**Point defects in crystals that contain bismuth compared by gap between filled and empty levels and maximum atomic spin moment**

Using CP2K 2026.2 at the PBEsol level, we computed the gap between filled and empty levels and maximum atomic spin moment of 6 point defects in crystals that contain bismuth. The table collects these results. Before the calculations, all structures were relaxed with a different method, r2SCAN.

| crystal | crystal structure | defect | gap between filled and empty levels (eV) | max. spin moment of an atom (μB) |
|---|---|---|---|---|
| SrBi2O6 | P-31m | Ti-doped, cell of 27 atoms | 0.0 | 0.160 |
| Ga2BiSe4 | P4/nnc | Bi vacancy, cell of 27 atoms | 0.0 | 0.163 |
| InBiO3 | R3c | Ge-doped, cell of 40 atoms | 0.8 | 0.600 |
| Ba2BiSbCl2O4 | Amm2 | Bi-on-Ba antisite (site 2 of 2), cell of 30 atoms | 0.2 | 0.692 |
| BiVO4 | I4_1/a | far pair of Cl dopants, cell of 24 atoms | 0.4 | 1.028 |
| BiFeO3 | R3c | Pt-doped, cell of 40 atoms | 0.0 | 3.888 |

Knowing the gap between filled and empty levels of a crystal here tells us little about its maximum atomic spin moment.